## Computed band gaps across crystals that contain aluminium

For this exercise we computed the band gaps of 17 crystals that contain aluminium with r2SCAN+rVV10, using VASP, and collected the results in the following table. All calculations start from structures that were relaxed with PBEsol in a previous step. The mean atomic mass is included for comparison. It follows from the formula rather than from any calculation.

| crystal | band gap (eV) | mean atomic mass (u) |
|---|---|---|
| Al3CoNi2 (P4/mmm) | 0.00 | 42.9 |
| ZrHf2Al (Pmm2) | 0.00 | 118.8 |
| HfAl (WC type) | 0.00 | 102.7 |
| Al12W (Im-3) | 0.00 | 39.0 |
| TaNbAl6 (C2/m) | 0.00 | 54.5 |
| AlIn3SbAs3 (Pmm2) | 0.43 | 89.7 |
| Al2Ga3Sb3As2 (Cm) | 0.74 | 77.8 |
| Al4SbAs3 (Cm) | 1.27 | 56.8 |
| AlSb (zinc blende) | 1.43 | 74.4 |
| Al3AsP2 (Cm) | 1.75 | 36.3 |
| AlAs (zinc blende) | 1.76 | 51.0 |
| LuYAl2O6 (P3m1) | 3.69 | 41.4 |
| Sc2Al3In3O12 (R3) | 3.76 | 35.4 |
| AlN (wurtzite) | 4.82 | 20.5 |
| Li2AlGaO4 (C2/m) | 5.61 | 21.8 |
| Al2O3 (R-3) | 6.61 | 20.4 |
| CaLiAlF6 (P-31c) | 8.69 | 20.9 |

Crystals with a higher mean atomic mass tend to have a smaller band gap. Not every pair follows the trend. Compare AlSb and Al12W: the mean atomic mass is 74.4 u for AlSb and 39.0 u for Al12W, while the band gap is 1.43 eV and 0.00 eV, so here the band gap is larger for the crystal whose mean atomic mass is higher. Grouping the crystals gives the following means for the band gap: 4.92 eV for the 4 that contain oxygen, and 1.61 eV for the remainder. With mean atomic masses of 20.5 u and 20.9 u, AlN and CaLiAlF6 are practically alike in this respect, but their band gaps of 4.82 eV and 8.69 eV are clearly apart.